## Calculated outward shift of the neighbours, maximum shift of a host atom and density of states near the Fermi level for point defects in crystals that contain platinum

Below are the outward shift of the neighbours, maximum shift of a host atom and density of states near the Fermi level of 17 point defects in crystals that contain platinum. All values come from PBEsol calculations run in the unnamed code.

<table>
<tr><th>crystal</th><th>crystal structure</th><th>defect</th><th>mean outward shift of neighbours (Å)</th><th>max. shift of a host atom (Å)</th><th>DOS within 0.4 eV of the Fermi level (states/eV per atom)</th></tr>
<tr><td>PtRh</td><td>R-3m</td><td>Pt vacancy, cell of 31 atoms</td><td>-0.05</td><td>0.086</td><td>1.51</td></tr>
<tr><td>MnPt8</td><td>I4/mmm</td><td>Mn-on-Pt antisite (next to 1 Mn and 11 Pt), cell of 27 atoms</td><td>-0.03</td><td>0.063</td><td>1.10</td></tr>
<tr><td>La8Pt5Ir</td><td>I-4</td><td>Ir-on-Pt antisite (site 2 of 2), cell of 28 atoms</td><td>-0.06</td><td>0.081</td><td>0.82</td></tr>
<tr><td>La3Pt3Bi4</td><td>I-43d</td><td>Pt-on-Bi antisite, cell of 40 atoms</td><td>-0.01</td><td>0.167</td><td>0.75</td></tr>
<tr><td>TiPtSi2</td><td>Pm</td><td>Pt vacancy (next to 4 Pt and 6 Si), cell of 31 atoms</td><td>-0.07</td><td>0.201</td><td>0.64</td></tr>
<tr><td>Pt2W</td><td>Immm</td><td>W vacancy, cell of 26 atoms</td><td>0.00</td><td>0.055</td><td>0.59</td></tr>
<tr><td>SrGa2NiPt</td><td>P4/nmm</td><td>Ni vacancy, cell of 29 atoms</td><td>-0.11</td><td>0.129</td><td>0.50</td></tr>
<tr><td>ZnAgPt2</td><td>Pmmm</td><td>Pt-on-Zn antisite, +1% biaxial strain in the (100) plane, cell of 32 atoms</td><td>0.02</td><td>0.035</td><td>0.45</td></tr>
<tr><td>CoPtSi2</td><td>Pmn2_1</td><td>Co-on-Si antisite (site 1 of 2), cell of 32 atoms</td><td>0.01</td><td>0.146</td><td>0.41</td></tr>
<tr><td>Al2NiPt</td><td>I4/mmm</td><td>Pt-on-Ni antisite, cell of 32 atoms</td><td>0.04</td><td>0.122</td><td>0.40</td></tr>
<tr><td>Pt2Sn3</td><td>P6_3/mmc</td><td>Sn vacancy (6-fold site), cell of 29 atoms</td><td>0.15</td><td>0.206</td><td>0.38</td></tr>
<tr><td>Ni3PtSi4</td><td>Pm</td><td>Si-on-Ni antisite (site 2 of 3), cell of 32 atoms</td><td>0.06</td><td>0.156</td><td>0.32</td></tr>
<tr><td>Pt2TeSe2S</td><td>Cm</td><td>Te-on-Pt antisite (next to 1 S, 3 Se and 2 Te), cell of 36 atoms</td><td>0.21</td><td>0.345</td><td>0.30</td></tr>
<tr><td>Ni2PtIrSi4</td><td>Pm</td><td>Ni vacancy (site 1 of 2), cell of 31 atoms</td><td>-0.02</td><td>0.078</td><td>0.28</td></tr>
<tr><td>Pt8Si5Ge3</td><td>Cm</td><td>Ge-on-Si antisite (next to 1 Ge, 6 Pt and 1 Si), cell of 32 atoms</td><td>0.05</td><td>0.091</td><td>0.25</td></tr>
<tr><td>Al3Pt2</td><td>P-3m1</td><td>Pt-on-Al antisite (6-fold site), −0.8% biaxial strain in the (0001) plane, cell of 45 atoms</td><td>0.10</td><td>0.099</td><td>0.23</td></tr>
<tr><td>PdPt3Si4</td><td>Pm</td><td>Pd-on-Si antisite (site 3 of 4), cell of 32 atoms</td><td>0.06</td><td>0.302</td><td>0.22</td></tr>
</table>

Of the crystals in the table, the Pt vacancy in PtRh has the highest density of states near the Fermi level, at 1.51 states/eV per atom, and the Pd-on-Si antisite in PdPt3Si4 has the lowest density of states near the Fermi level, at 0.22 states/eV per atom. As a rule, the density of states near the Fermi level falls as the outward shift of the neighbours rises, although individual crystals deviate. The tendency does not hold for the Mn-on-Pt antisite in MnPt8 and the Ni vacancy in SrGa2NiPt. Although the Mn-on-Pt antisite in MnPt8 has a larger outward shift of the neighbours (-0.03 Å against -0.11 Å), its density of states near the Fermi level is higher (1.10 states/eV per atom against 0.50 states/eV per atom).